Below are the change in volume per atom and distance to the site's neighbours of 17 gallium-doped crystals that contain zinc. All values were calculated with r2SCAN using VASP 6.6.1.

<table>
<tr><th>crystal</th><th>crystal structure</th><th>defect</th><th>change in volume (%)</th><th>mean distance to neighbours (Å)</th></tr>
<tr><td>Mg6ZnO7</td><td>C2/m</td><td>Ga-doped, cell of 42 atoms</td><td>1.60</td><td>2.1305</td></tr>
<tr><td>LiZn3</td><td>P6_3/mmc</td><td>Ga-doped, cell of 24 atoms</td><td>1.25</td><td>2.7379</td></tr>
<tr><td>Mg2Zn4Se3S3</td><td>P3m1</td><td>Ga-doped, cell of 36 atoms</td><td>1.17</td><td>2.5364</td></tr>
<tr><td>ZnCd3Se2S2</td><td>P3m1</td><td>Ga-doped, cell of 32 atoms</td><td>1.11</td><td>2.5595</td></tr>
<tr><td>ZnCdTe2</td><td>P3m1</td><td>Ga-doped, cell of 36 atoms</td><td>1.09</td><td>2.8192</td></tr>
<tr><td>Mg3ZnO4</td><td>P3m1</td><td>Ga-doped, cell of 32 atoms</td><td>0.94</td><td>1.9065</td></tr>
<tr><td>ZnCu2GeTe4</td><td>I-42m</td><td>Ga-doped, cell of 32 atoms</td><td>0.91</td><td>2.6633</td></tr>
<tr><td>Zn3Si2GeN6</td><td>P31m</td><td>Ga-doped, cell of 36 atoms</td><td>0.86</td><td>1.9773</td></tr>
<tr><td>ZnAg2SiO4</td><td>Pc</td><td>Ga-doped, cell of 32 atoms</td><td>0.83</td><td>1.8488</td></tr>
<tr><td>ScZnInO4</td><td>R3m</td><td>Ga-doped, cell of 28 atoms</td><td>0.80</td><td>1.9127</td></tr>
<tr><td>Zn5Te4S</td><td>R3m</td><td>Ga-doped, cell of 40 atoms</td><td>0.77</td><td>2.6681</td></tr>
<tr><td>Zn3Al5</td><td>P2/m</td><td>Ga-doped, cell of 32 atoms</td><td>0.42</td><td>2.8184</td></tr>
<tr><td>YZn</td><td>CsCl type</td><td>Ga-doped, cell of 32 atoms</td><td>-0.02</td><td>3.0893</td></tr>
<tr><td>MgZn2Cd3O6</td><td>P3m1</td><td>Ga-doped, cell of 36 atoms</td><td>-0.08</td><td>1.9003</td></tr>
<tr><td>ZnCdHgTe3</td><td>P3m1</td><td>Ga-doped, cell of 24 atoms</td><td>-0.16</td><td>2.7439</td></tr>
<tr><td>Zn2Cd2SeS3</td><td>Cm</td><td>Ga-doped, cell of 32 atoms</td><td>-0.38</td><td>2.4503</td></tr>
<tr><td>ZnSnO3</td><td>R3c</td><td>Ga-doped, cell of 40 atoms</td><td>-1.39</td><td>2.0239</td></tr>
</table>

Ga-doped YZn comes out on top for distance to the site's neighbours with 3.0893 Å, while Ga-doped ZnAg2SiO4 sits at the bottom with 1.8488 Å. Knowing the distance to the site's neighbours of a crystal in this table tells us little about its change in volume per atom. The distance to the site's neighbours barely separates Ga-doped LiZn3 from Ga-doped ZnCdHgTe3, at 2.7379 Å and 2.7439 Å, while the change in volume per atom does, at 1.25 % and -0.16 %.